**Results for films that contain arsenic: density of states near the Fermi level and work function**

Below are calculated values of the density of states near the Fermi level and work function for 14 films that contain arsenic. The method is WC, and the program is SIESTA. Before these calculations, the structures were relaxed with PBEsol.

| crystal | crystal structure | film | DOS within 0.2 eV of the Fermi level (states/eV per atom) | work function (eV) |
|---|---|---|---|---|
| CaCoNiAs2(100) | I-4m2 | 6.0 Å | 0.68 | 3.698 |
| LaCo2As2(101) | I4/mmm | 7.5 Å | 0.76 | 4.251 |
| ZrNi4As2(001) | P4_2/mnm | 5.6 Å | 0.88 | 4.350 |
| BaCo2As2(101) | I4/mmm | 11.1 Å | 0.85 | 3.734 |
| Ru2AsP(010) | Pmn2_1 | 11.2 Å | 0.81 | 4.573 |
| SrCaNi4As4(010) | C2/m | 6.1 Å | 0.61 | 3.556 |
| Mo2AsP(100) | Pmn2_1 | 4.9 Å | 0.57 | 4.442 |
| ZrCuSiAs(100) | P4/nmm | 7.3 Å | 0.52 | 4.485 |
| Nb2AsP(010) | Imm2 | 5.1 Å | 0.92 | 4.221 |
| Mn2BiAs(11-20) | P-6m2 | 5.7 Å | 0.62 | 4.219 |
| Ti2Rh2BiAs(110) | – | 8 Å, Bi at the surface | 0.48 | 3.921 |
| Mn2As(100) | P4/nmm | 8.9 Å | 0.74 | 3.792 |
| CaPd2SbAs(100) | – | 9 Å, Sb at the surface | 0.50 | 4.111 |
| Nb3W3Si8As4(001) | – | 12 Å, As at the surface | 0.45 | 4.732 |

- The data give no clear trend between the density of states near the Fermi level and the work function.
- If only the 3 crystals that contain calcium are counted, the mean work function is 3.788 eV. The other crystals give a mean of 4.247 eV.
- Of all crystals in the table, Nb3W3Si8As4(001) has the largest work function, at 4.732 eV. The smallest work function belongs to SrCaNi4As4(010), at 3.556 eV.